For 9 films with (110) faces that contain lithium, we collect here the work function, mean nearest-neighbour distance and density of states near the Fermi level as calculated with PBEsol using VASP.

| crystal | crystal structure | film | work function (eV) | mean nearest-neighbour distance (Å) | DOS within 0.2 eV of the Fermi level (states/eV per atom) |
|---|---|---|---|---|---|
| LiRh2As(110) | Heusler | 4.1 Å | 4.2 | 2.5182 | 0.748 |
| LiPd2Bi(110) | Heusler | 6.8 Å | 4.1 | 2.6536 | 0.446 |
| Li2AuSn(110) | F-43m | 6.8 Å | 4.0 | 2.6721 | 0.433 |
| LiInCuAu(110) | F-43m | 4.4 Å | 3.8 | 2.6509 | 0.543 |
| LiHg(110) | CsCl type | 11.5 Å | 3.8 | 2.8086 | 0.387 |
| Li2MgTl(110) | Heusler | 9.4 Å | 3.5 | 2.9459 | 0.419 |
| LiPb(110) | CsCl type | 5.0 Å | 3.4 | 3.0189 | 0.588 |
| Li(110) | – | 10 Å, Li at the surface | 3.3 | 2.9015 | 0.516 |
| Li5Sc2(110) | – | 11 Å, Sc at the surface | 3.1 | 3.0245 | 1.207 |

Of all entries, Li5Sc2(110) shows the largest mean nearest-neighbour distance, 3.0245 Å, and LiRh2As(110) the smallest, 2.5182 Å. There is a general trend for the mean nearest-neighbour distance to be smaller where the work function is larger. Still, there are departures from the trend, such as Li2AuSn(110) and LiInCuAu(110). Here Li2AuSn(110) has the larger work function, at 4.0 eV against 3.8 eV, while its mean nearest-neighbour distance is larger, at 2.6721 Å against 2.6509 Å.